### Shear modulus, band gap and elastic constant C12 in crystals of four elements

Calculations with PBEsol in Quantum ESPRESSO gave the shear modulus, band gap and elastic constant C12 of 13 crystals of four elements. The table shows the results.

```
crystal	shear modulus (GPa)	band gap (eV)	C12 (GPa)
Ba2TiMnO6 (Fm-3m)	116.0	0.92	116.96
TaAlPb2O6 (P4/mmm)	110.0	1.46	110.95
ZrSi2SnO8 (I-4m2)	95.2	2.81	58.27
BaCaNb2O6 (Fm-3m)	85.2	0.00	100.54
Y2ScAlO6 (P-6m2)	76.8	3.13	131.94
Ti2Pt2SiGe (R3m)	69.0	0.89	127.81
LaNbGe2O8 (I-4m2)	62.1	2.53	60.23
Al2GaP2N (I-4m2)	58.5	0.35	57.89
AlBSbN (R3m)	58.3	0.00	66.94
SrMg2AsP (P3m1)	39.8	1.27	32.85
Al2InAsP2 (I-4m2)	38.8	1.41	32.77
In2BAsP2 (I-4m2)	32.6	0.00	48.79
MgCdHgSe3 (P3m1)	14.6	0.18	41.21
```

The elastic constant C12 and the shear modulus tend to rise together. A higher elastic constant C12 usually goes with a higher shear modulus. Y2ScAlO6 and TaAlPb2O6 go against this trend. Y2ScAlO6 has the higher elastic constant C12 of the two, 131.94 GPa against 110.95 GPa. Yet its shear modulus is lower: 76.8 GPa against 110.0 GPa. The 6 crystals that contain oxygen have a mean shear modulus of 90.9 GPa. The others have a mean of 44.5 GPa. Measured band gaps are usually larger than those from PBEsol.